# Data for point defects in crystals that contain oxygen: maximum shift of a host atom and outward shift of the neighbours

The following table contains calculated values of the maximum shift of a host atom and outward shift of the neighbours for 9 point defects in crystals that contain oxygen. The calculations were carried out in VASP 6.6.1 with r2SCAN.

| crystal | crystal structure | defect | max. shift of a host atom (Å) | mean outward shift of neighbours (Å) |
|---|---|---|---|---|
| Rb3TaO8 | I-42m | O vacancy (site 1 of 2), cell of 23 atoms | 0.803 | −0.80 |
| Cd4SiGeO8 | P2/m | Si-on-Cd antisite (site 1 of 2), cell of 28 atoms | 0.508 | −0.22 |
| MgSO4 | Cmcm | Mg-on-S antisite, cell of 36 atoms | 0.491 | 0.41 |
| Zn4GeSnO8 | F-43m | Zn vacancy, cell of 27 atoms | 0.192 | 0.12 |
| KTaO3 | cubic perovskite | O vacancy, cell of 34 atoms | 0.127 | 0.13 |
| NaCrO2 | R-3m | Na vacancy, cell of 27 atoms | 0.085 | 0.05 |
| HfO2 | P4_2/mnm | O vacancy, cell of 23 atoms | 0.049 | −0.02 |
| Ba2TiNbO6 | P4/mmm | O vacancy (next to 1 Nb and 1 Ti), cell of 29 atoms | 0.048 | 0.04 |
| Mg3Zn5O8 | Imm2 | Zn-on-Mg antisite (site 2 of 3), cell of 32 atoms | 0.023 | 0.02 |

The largest outward shift of the neighbours in the table is found for the Mg-on-S antisite in MgSO4 (0.41 Å), the smallest for the O vacancy in Rb3TaO8 (−0.80 Å). In this set of crystals, the maximum shift of a host atom shows no clear dependence on the outward shift of the neighbours.